## Table of electron affinity and minimum direct gap for films with (11-20) faces

For 16 films with (11-20) faces, the electron affinity and minimum direct gap were calculated with r2SCAN using the unnamed code, and the results are given below. These calculations start from structures relaxed with another method, PBEsol.

\begin{tabular}{lrrrr}
\hline
crystal & crystal structure & film & electron affinity (eV) & minimum direct gap (eV) \\
\hline
AlBiO3(11-20) & R3c & 5.4 Å & 1.871 & 3.03 \\
Mg2Zn3S5(11-20) & R3m & 7.7 Å & 3.043 & 3.41 \\
MgZnO2(11-20) & P3m1 & 8.2 Å & 3.319 & 2.46 \\
ScAl2InN4(11-20) & P3m1 & 5.0 Å & 3.341 & 1.60 \\
Ge3Sn(11-20) & P3m1 & 10.4 Å, H-capped & 3.523 & 1.10 \\
SiGeSn2(11-20) & R3m & 6.4 Å, H-capped & 3.549 & 1.50 \\
SnPb4Se5(11-20) & R-3m & 8.6 Å & 3.569 & 1.10 \\
Cd2H2BrClO2(11-20) & P3m1 & 3.7 Å & 3.776 & 3.94 \\
GeSn(11-20) & P3m1 & 8.6 Å, H-capped & 3.814 & 0.80 \\
AlAuTe2(11-20) & P3m1 & 8.8 Å & 4.042 & 1.39 \\
ZnHg4Te4Se(11-20) & R3m & 6.7 Å & 4.066 & 1.13 \\
Sn(11-20) & R-3 & 12.7 Å, H-capped & 4.195 & 0.40 \\
SiGe2C(11-20) & P3m1 & 7.0 Å & 4.338 & 0.53 \\
SiGe2Pb(11-20) & P3m1 & 10.4 Å & 4.434 & 0.53 \\
ZnHgSeS(11-20) & R3m & 12.2 Å & 4.577 & 1.31 \\
GaAlAs2(11-20) & R3m & 6.0 Å & 4.936 & 0.66 \\
\hline
\end{tabular}

The minimum direct gap generally runs against the electron affinity: a larger electron affinity mostly comes with a smaller minimum direct gap. Against this tendency, Cd2H2BrClO2(11-20) combines a larger electron affinity than ScAl2InN4(11-20) (3.776 eV against 3.341 eV) with a minimum direct gap that is larger (3.94 eV against 1.60 eV).

Almost the same electron affinity (3.776 eV for Cd2H2BrClO2(11-20), 3.814 eV for GeSn(11-20)) goes with a clearly different minimum direct gap (3.94 eV against 0.80 eV). Of all entries, Cd2H2BrClO2(11-20) has the largest minimum direct gap, 3.94 eV, and Sn(11-20) the smallest, 0.40 eV.